For this report, 9 sulfur vacancies were studied. Their maximum shift of a host atom and outward shift of the neighbours, as calculated with Stillinger-Weber in LAMMPS, are shown in the table.

| crystal | crystal structure | defect | max. shift of a host atom (Å) | mean outward shift of neighbours (Å) |
|---|---|---|---|---|
| Zn3Hg2Te3S2 | R3m | S vacancy (next to 4 Hg), cell of 29 atoms | 1.273 | -0.304 |
| ZnCdSeS | Pmm2 | S vacancy, +0.75% biaxial strain in the (100) plane, cell of 31 atoms | 0.125 | 0.052 |
| Zn7HgSe2S6 | Cm | S vacancy (site 6 of 6), cell of 31 atoms | 0.100 | 0.028 |
| Zn2Cd2SeS3 | R3m | S vacancy (next to 4 Cd), cell of 31 atoms | 0.048 | -0.040 |
| ZnCd2HgS4 | P3m1 | S vacancy (next to 1 Cd and 3 Hg), cell of 31 atoms | 0.044 | -0.035 |
| Zn4SeS3 | P-43m | S vacancy, cell of 31 atoms | 0.043 | 0.017 |
| Zn3Cd3TeS5 | P3m1 | S vacancy (site 5 of 5), cell of 35 atoms | 0.034 | -0.030 |
| ZnCd3Se2S2 | R3m | S vacancy (next to 3 Cd and 1 Zn), cell of 31 atoms | 0.025 | 0.009 |
| CdS | P6_3mc | S vacancy (site 1 of 2), cell of 31 atoms | 0.001 | 0.000 |

The maximum shift of a host atom and the outward shift of the neighbours do not seem to be related in any clear way for these crystals. A mean outward shift of the neighbours of 0.013 Å is found for the 5 crystals that contain selenium, while the other crystals have a mean of -0.092 Å. The S vacancy in ZnCdSeS has the largest outward shift of the neighbours in the table (0.052 Å), while the smallest outward shift of the neighbours belongs to the S vacancy in Zn3Hg2Te3S2 (-0.304 Å).